This table holds calculated substitution energy and change in volume per atom of 14 germanium-doped crystals. Method: r2SCAN+rVV10, program: unnamed code.

```
crystal     crystal structure                      defect  substitution energy (eV)  change in volume (%)
SnS2                CdI2 type  Ge-doped, cell of 27 atoms                      0.92                 −1.36
Ta2O5                    C2/c  Ge-doped, cell of 28 atoms                      7.20                 −1.63
AlPO4                     I-4  Ge-doped, cell of 30 atoms                      6.74                  0.40
Ti2GaN               P6_3/mmc  Ge-doped, cell of 32 atoms                     −0.03                 −0.26
ThAl2             cubic Laves  Ge-doped, cell of 24 atoms                     −0.03                 −0.31
Nb2Si3C5                 P3m1  Ge-doped, cell of 40 atoms                      2.97                  2.65
Cr3Si                   Pm-3n  Ge-doped, cell of 32 atoms                      0.93                  0.55
AlFeCo2               Heusler  Ge-doped, cell of 32 atoms                      0.39                  0.21
NiSi                    P2_13  Ge-doped, cell of 32 atoms                      0.70                  0.89
Ga2In2Se3S               P3m1  Ge-doped, cell of 32 atoms                      1.72                  0.55
CdSiP2                  I-42d  Ge-doped, cell of 40 atoms                      1.99                  0.11
InSe                      R3m  Ge-doped, cell of 28 atoms                      1.84                 −0.52
SiC                      P3m1  Ge-doped, cell of 70 atoms                      4.57                  2.30
LuRu2Si2               I4/mmm  Ge-doped, cell of 25 atoms                      0.68                  0.65
```

Between the change in volume per atom and the substitution energy of these crystals no clear connection appears. Energies are given for neutral defects, taking the pure elements as the source and sink of atoms.